# Crystals that contain antimony and their calculated minimum direct gaps

For 12 crystals that contain antimony, the minimum direct gaps were calculated with PBE+rVV10L, using VASP, and are collected in the table that follows. Before these calculations, the structures were relaxed with a different method, PBE+D3(BJ). Unlike the other columns, the mean atomic mass is not calculated but obtained from the formula of each crystal. It should be borne in mind that calculations of this kind do not show whether all of these crystals can be made. Some of them exist only on paper.

| crystal | structure | mean atomic mass (u) | minimum direct gap (eV) |
|---|---|---|---|
| Bi2Sb2Te3Se3 | Pm | 128 | 0.19 |
| YBi2SbS6 | Cm | 82 | 1.12 |
| BiSbS3 | C2/m | 85 | 0.54 |
| Sb2Se3 | Pnma | 96 | 0.79 |
| SrSbSe3 | R-3 | 89 | 1.56 |
| Bi3SbTe6 | Pm | 151 | 0.15 |
| Sb2PI2Cl | Pmc2_1 | 94 | 0.67 |
| LiSbO2 | P3m1 | 40 | 1.75 |
| SbBrO | P4/nmm | 73 | 1.94 |
| Sc3SbTe3Se3 | Pm | 88 | 0.87 |
| Sb2S3 | C2/m | 68 | 0.84 |
| Sb2AsI2Cl | Pmc2_1 | 101 | 0.63 |

The minimum direct gap is largest for SbBrO, which reaches 1.94 eV, and smallest for Bi3SbTe6, which has 0.15 eV. A general tendency may be observed here: the higher the mean atomic mass, the smaller, as a rule, the minimum direct gap. Consider, as a counterexample, Sb2Se3 and BiSbS3. The mean atomic mass is 96 u for Sb2Se3 and 85 u for BiSbS3, whereas the minimum direct gap is 0.79 eV and 0.54 eV, so the minimum direct gap of Sb2Se3 is larger despite its higher mean atomic mass. The mean minimum direct gap is 0.40 eV among the 3 crystals that contain tellurium and 1.09 eV among the rest.